### Results for point defects in crystals that contain magnesium: defect formation energy and maximum gap near the Fermi level

I computed the defect formation energy and maximum gap near the Fermi level for 8 point defects in crystals that contain magnesium with r2SCAN, using VASP 6.6.1, and collect the results in the following table.

```
crystal	crystal structure	defect	defect formation energy (eV)	max. gap near the Fermi level (eV)
KMgBi	P4/nmm	Ar interstitial, cell of 25 atoms	1.16	1.003
MgSn2Pb2Se5	Imm2	Se-on-Pb antisite (site 2 of 2), cell of 30 atoms	2.07	0.464
Mg2Zn4Te5Se	P3m1	Zn-on-Te antisite (site 5 of 5), cell of 36 atoms	4.05	0.665
MgZn3O4	P3m1	Zn interstitial, cell of 33 atoms	4.25	0.820
MgV2O6	C2/m	O vacancy (3-fold site), cell of 26 atoms	4.47	2.390
Mg4TeSe2S	Cm	S vacancy, cell of 31 atoms	4.78	2.130
MgIn2O4	spinel	O vacancy, cell of 27 atoms	4.85	1.350
MgZn3F8	Immm	Zn vacancy (site 1 of 2), cell of 35 atoms	8.97	5.177
```

The maximum gap near the Fermi level ranges from 0.464 eV for the Se-on-Pb antisite in MgSn2Pb2Se5 up to 5.177 eV for the Zn vacancy in MgZn3F8. In most cases, the crystal with the higher defect formation energy also has the larger maximum gap near the Fermi level.

One counterexample is the Zn-on-Te antisite in Mg2Zn4Te5Se compared with the Ar interstitial in KMgBi. Its defect formation energy is higher (4.05 eV versus 1.16 eV), while its maximum gap near the Fermi level is smaller (0.665 eV versus 1.003 eV). The same happens for the O vacancy in MgIn2O4 and the O vacancy in MgV2O6. Of the two, the O vacancy in MgIn2O4 has the higher defect formation energy (4.85 eV, compared with 4.47 eV for the O vacancy in MgV2O6), and still its maximum gap near the Fermi level, 1.350 eV, is smaller than the 2.390 eV I get for the O vacancy in MgV2O6. The defect energies are for neutral defects, with atoms exchanged with the pure elements.